Listed below are 8 selenium vacancies with their outward shift of the neighbours, maximum shift of a host atom and gap between filled and empty levels, all calculated in Quantum ESPRESSO with PBEsol.

```
crystal	crystal structure	defect	mean outward shift of neighbours (Å)	max. shift of a host atom (Å)	gap between filled and empty levels (eV)
Zr3Se2S4	–	Se vacancy, sheet, cell of 26 atoms	0.32	0.326	0.0
Hg6Te3Se2S	P3m1	Se vacancy (site 1 of 2), cell of 35 atoms	0.01	1.847	0.0
Cd4Se3S	P-43m	Se vacancy, cell of 31 atoms	-0.48	0.484	1.4
MgSe	rock salt	Se vacancy, cell of 31 atoms	-0.10	0.170	0.6
SiPb2Se4	P2_1/c	Se vacancy (site 4 of 4), cell of 27 atoms	-0.29	0.355	1.1
ZnSe	wurtzite	Se vacancy, cell of 35 atoms	-0.32	0.742	1.5
Cd3Se2S	Cm	Se vacancy (site 4 of 4), cell of 23 atoms	-0.25	0.874	1.2
Pb5TeSe4	R-3m	Se vacancy (site 1 of 2), cell of 29 atoms	-0.09	0.142	0.2
```

Where the outward shift of the neighbours is larger, the gap between filled and empty levels is usually smaller. The Se vacancy in ZnSe runs against this: its outward shift of the neighbours is larger than that of the Se vacancy in Cd4Se3S (−0.32 Å against −0.48 Å), yet its gap between filled and empty levels is larger (1.5 eV against 1.4 eV).